**Summary of distance to the site's neighbours, change in volume per atom and gap between filled and empty levels for point defects in crystals that contain tin**

The following table contains calculated values of the distance to the site's neighbours, change in volume per atom and gap between filled and empty levels for 9 point defects in crystals that contain tin. The calculations were performed in VASP 6.6.1 with HSE06.

| crystal | crystal structure | defect | mean distance to neighbours (Å) | change in volume (%) | gap between filled and empty levels (eV) |
|---|---|---|---|---|---|
| ZnCdSn2As4 | I-4 | Al-doped, cell of 40 atoms | 2.4918 | 0.9 | 0.000 |
| SnS2 | Fd-3m | 12.5% Au | 2.4985 | −0.9 | 0.000 |
| SnS | Pnma | Na-doped, cell of 32 atoms | 2.7998 | −2.1 | 0.000 |
| ZnSnSb2 | I-42d | Ge-doped, cell of 40 atoms | 2.6746 | −1.0 | 0.568 |
| SiSn | P-3m1 | 6.25% P | 2.6261 | 0.2 | 0.000 |
| SrSnO3 | Imma | 16.7% S | 2.4760 | 12.2 | 2.231 |
| SnO2 | P4_2/mnm | Si-doped, cell of 24 atoms | 2.2162 | 6.3 | 0.836 |
| SiSn6O8 | F-43m | 16.7% Ge | 1.8670 | −2.2 | 2.377 |
| BaSnO3 | cubic perovskite | 16.7% S | 2.4578 | 12.3 | 1.307 |

A close match in distance to the site's neighbours does not imply a close match in gap between filled and empty levels. The distance to the site's neighbours of SnS2 with 12.5% Au is 2.4985 Å and that of SrSnO3 with 16.7% S is 2.4760 Å, while the corresponding gaps between filled and empty levels are 0.000 eV and 2.231 eV. A tendency is apparent: where the distance to the site's neighbours is larger, the gap between filled and empty levels is usually smaller. The tendency is not followed by Ge-doped ZnSnSb2 and Al-doped ZnCdSn2As4. Here Ge-doped ZnSnSb2 has the larger distance to the site's neighbours, 2.6746 Å compared with 2.4918 Å, while its gap between filled and empty levels of 0.568 eV is larger than the value of 0.000 eV for Al-doped ZnCdSn2As4. The results for SrSnO3 with 16.7% S and Si-doped SnO2 do not follow the tendency either. SrSnO3 with 16.7% S shows the larger distance to the site's neighbours of the two (2.4760 Å compared with 2.2162 Å), whereas its gap between filled and empty levels, at 2.231 eV, is larger than the value of 0.836 eV obtained for Si-doped SnO2. Separating the 4 crystals that contain oxygen from the rest gives mean gaps between filled and empty levels of 1.688 eV and 0.114 eV, respectively.